# Mean nearest-neighbour distance, layer spacing and band gap of sheets that contain oxygen: calculated values

For 9 sheets that contain oxygen, the mean nearest-neighbour distance, layer spacing and band gap given here were obtained from calculations with PBE+D3(BJ), performed in the unnamed plane-wave code.

| crystal | form | mean nearest-neighbour distance (Å) | layer spacing (Å) | band gap (eV) |
|---|---|---|---|---|
| FeCoO4 | 2 layers | 1.871 | 4.5900 | 0.00 |
| NbI2O | 3 layers | 2.344 | 7.3144 | 0.76 |
| MgSn3O4 | 2 layers | 2.105 | 11.4520 | 0.00 |
| PbO | 2 layers | 2.253 | 5.9162 | 2.38 |
| VBrO | 2 layers | 2.133 | 8.3163 | 0.00 |
| LaBiI2O2 | 2 layers | 2.725 | 9.0996 | 1.29 |
| WMoO4 | 3 layers | 2.030 | 5.0120 | 0.89 |
| CeSO | 2 layers | 2.464 | 13.5451 | 0.00 |
| CoNiO4 | 2 layers | 1.871 | 4.4136 | 0.00 |

The layer spacing and the mean nearest-neighbour distance vary largely in the same direction: a larger layer spacing usually coincides with a larger mean nearest-neighbour distance. A counterexample is provided by MgSn3O4 and NbI2O. With a layer spacing of 11.4520 Å, MgSn3O4 exceeds the 7.3144 Å of NbI2O in this respect, yet its mean nearest-neighbour distance is smaller: 2.105 Å, as opposed to 2.344 Å for NbI2O. The layer spacing ranges from 4.4136 Å for CoNiO4 to 13.5451 Å for CeSO.